Table of mean nearest-neighbour distance and density for crystals of space group Pmn2_1

Calculations with PET-MAD-S 1.6 in UPET give the mean nearest-neighbour distance and density of the 11 crystals of space group Pmn2_1 listed below. Mean atomic masses are given by the formula of each crystal and are not results of the calculations.

| crystal | mean nearest-neighbour distance (Å) | mean atomic mass (u) | density (g/cm³) |
|---|---|---|---|
| Li3VO4 | 1.80 | 17 | 2.7 |
| RuCS | 1.86 | 48 | 6.8 |
| HfMoO5 | 1.88 | 51 | 5.9 |
| Si3Sn | 2.41 | 51 | 3.6 |
| HfTi3Si4 | 2.49 | 54 | 5.9 |
| FeAsCl | 2.29 | 55 | 5.6 |
| Ag8SnSe6 | 2.59 | 97 | 6.9 |
| RuTeSe | 2.52 | 103 | 8.2 |
| HfPtSi2 | 2.58 | 107 | 11.6 |
| CsPbIBr2 | 3.18 | 125 | 5.0 |
| Pt2SiSn | 2.54 | 134 | 12.9 |

In general, the mean atomic mass is higher where the mean nearest-neighbour distance is larger, though not in every case. The tendency does not hold for Ag8SnSe6 and Pt2SiSn. The mean nearest-neighbour distance of Ag8SnSe6 is larger (2.59 Å against 2.54 Å), but its mean atomic mass is lower (97 u against 134 u). Of all entries, CsPbIBr2 shows the largest mean nearest-neighbour distance and Li3VO4 the smallest mean nearest-neighbour distance. For HfTi3Si4 and RuTeSe, the mean nearest-neighbour distances almost match at 2.49 Å and 2.52 Å, yet the mean atomic masses are clearly apart, 54 u against 103 u.